Table 1 gives calculated values of density of states near the Fermi level, volume per atom and density for 8 crystals that contain niobium. The calculations used PBEsol and were run in CP2K. Unlike the other columns, the mean atomic mass comes from the formula alone.

| crystal | structure | DOS within 0.2 eV of the Fermi level (states/eV per atom) | mean atomic mass (u) | volume per atom (Å³) | density (g/cm³) |
|---|---|---|---|---|---|
| NbCoSi | P-62m | 0.84 | 59.97 | 13.1 | 7.58 |
| Nb4CN3 | Cmmm | 0.41 | 53.21 | 10.7 | 8.26 |
| NbRu | CsCl type | 1.54 | 96.99 | 15.5 | 10.38 |
| Hf3NbN4 | Pm-3m | 0.38 | 85.55 | 11.2 | 12.74 |
| ScNbSi4 | I4/mmm | 0.55 | 41.70 | 17.3 | 4.00 |
| Nb3Al2Mo3 | Pmm2 | 0.90 | 77.57 | 16.0 | 8.07 |
| NbN | Cm | 0.39 | 53.46 | 11.7 | 7.57 |
| Nb3Mo3C4 | P4mm | 0.47 | 61.46 | 12.2 | 8.36 |

ScNbSi4 shows the largest volume per atom in the table, with 17.3 Å³. Nb4CN3 lies at the other end, with 10.7 Å³. Where the density of states near the Fermi level is higher, the volume per atom is usually larger as well. The trend does not hold for NbRu relative to ScNbSi4. The density of states near the Fermi level is higher for NbRu (1.54 states/eV per atom) than for ScNbSi4 (0.55 states/eV per atom). The volume per atom of NbRu (15.5 Å³) is nonetheless smaller than that of ScNbSi4 (17.3 Å³). Crystals that contain nitrogen number 3 in this table. Their mean volume per atom is 11.2 Å³, compared with 14.8 Å³ for the others.